# Computed electron affinity and band gap for films with (11-20) faces

The following table gives electron affinity and band gap for 9 films with (11-20) faces. The values were obtained from AM05 calculations performed with Quantum ESPRESSO 7.5. All calculations start from geometries previously relaxed with PBEsol.

```
crystal         crystal structure             film  electron affinity (eV)  band gap (eV)
ZnSiN2(11-20)                 R3m            9.2 Å                   4.168            1.2
CaMgTe2(11-20)               P3m1            9.5 Å                   2.810            2.6
GaInP2(11-20)                 R3m            8.0 Å                   3.940            1.3
ZnTe(11-20)              wurtzite            8.6 Å                   3.157            2.1
Si3Ge(11-20)                  R3m  3.9 Å, H-capped                   2.853            2.1
In2SbAs(11-20)               P3m1            8.9 Å                   3.861            1.0
GaAlSb2(11-20)                R3m            8.7 Å                   4.013            0.6
GaInN2(11-20)                P3m1           10.1 Å                   4.547            0.8
AlGaPN(11-20)                P3m1            6.9 Å                   3.659            1.5
```

As a rule, though not without exception, the crystals with a larger electron affinity show a smaller band gap. ZnSiN2(11-20) and In2SbAs(11-20) run against this tendency. The electron affinity of ZnSiN2(11-20) is larger (4.168 eV against 3.861 eV), yet its band gap is larger (1.2 eV against 1.0 eV). The band gap ranges from 0.6 eV for GaAlSb2(11-20) to 2.6 eV for CaMgTe2(11-20).